The formation energy, band gap and mean nearest-neighbour distance below are computed values. We got them with rev-vdW-DF2 in VASP, for 8 crystals of space group P-4m2.

```
crystal      formation energy (eV/atom)  band gap (eV)  mean nearest-neighbour distance (Å)
CrTl2Ni3Se4                       -0.27            0.0                                 2.57
Pb2TeO                            -0.15            0.0                                 2.93
FeCoSe2                           -0.30            0.0                                 2.30
MgCu2F12                          -1.32            0.2                                 1.83
MgAg2F12                          -1.22            0.7                                 1.95
MgAu2F12                          -1.36            1.3                                 1.96
HfSnO4                            -2.72            1.8                                 2.05
SiGeO4                            -2.15            2.8                                 1.72
```

The formation energy and the band gap mostly pull in opposite directions. The crystals with the higher formation energy tend to have the smaller band gap. But look at MgAg2F12 and MgCu2F12. MgAg2F12 has the higher formation energy, -1.22 eV/atom against -1.32 eV/atom. Yet its band gap is larger: 0.7 eV against 0.2 eV. Split the table. The 3 crystals that contain oxygen have a mean band gap of 1.5 eV. The others have 0.4 eV.